Below are calculated values for 9 crystals of space group Pmmn. The table gives the volume per atom, maximum atomic spin moment and density, computed with PBEsol in VASP.

```
crystal	volume per atom (Å³)	max. spin moment of an atom (μB)	density (g/cm³)
RbV2O5	15.39	0.5	3.606
CrAl2N3	8.38	2.2	4.888
CrFeTe2	19.16	2.9	7.868
CoSi	10.88	0.4	6.639
NiPd	12.64	0.8	10.848
LiMnO2	8.97	3.4	4.344
Ni3Pd	11.54	0.7	10.165
NiPt	12.93	0.7	16.298
CoPdSi2	12.50	0.4	7.355
```

The 3 crystals that contain palladium have a mean maximum atomic spin moment of 0.6 μB. The others have a mean of 1.7 μB. The data give no clear trend between the maximum atomic spin moment and the volume per atom.